Below are 10 crystals of space group P4/mmm that contain copper with their elastic constant C33, elastic constant C13 and volume per atom. Each value was computed in MACE at the MACE-MPA-0 level.

| crystal | C33 (GPa) | C13 (GPa) | volume per atom (Å³) |
|---|---|---|---|
| BaCaCu2Se4 | 67.0 | 16.07 | 25.70 |
| CuGe3TeSe3 | 144.9 | 22.92 | 22.24 |
| Al4CuRh | 241.0 | 66.92 | 16.61 |
| NiCu2Ag | 149.3 | 116.94 | 13.21 |
| Nb2CuRu | 174.9 | 119.04 | 15.74 |
| InNi2Cu | 166.8 | 123.19 | 13.41 |
| ZnCdCu2O4 | 186.8 | 136.28 | 10.84 |
| Nb3Co2Cu | 208.1 | 140.06 | 14.57 |
| AlCo6Cu | 224.1 | 148.99 | 11.32 |
| LaTi2CuO6 | 326.6 | 149.65 | 11.91 |

- The volume per atom is largest for BaCaCu2Se4 and smallest for ZnCdCu2O4. The two values are 25.70 Å³ and 10.84 Å³.
- A higher elastic constant C13 usually goes with a smaller volume per atom in this table.
- Not all pairs follow the trend. Nb3Co2Cu has a higher elastic constant C13 than NiCu2Ag (140.06 GPa vs. 116.94 GPa). Its volume per atom is larger, though: 14.57 Å³ vs. 13.21 Å³.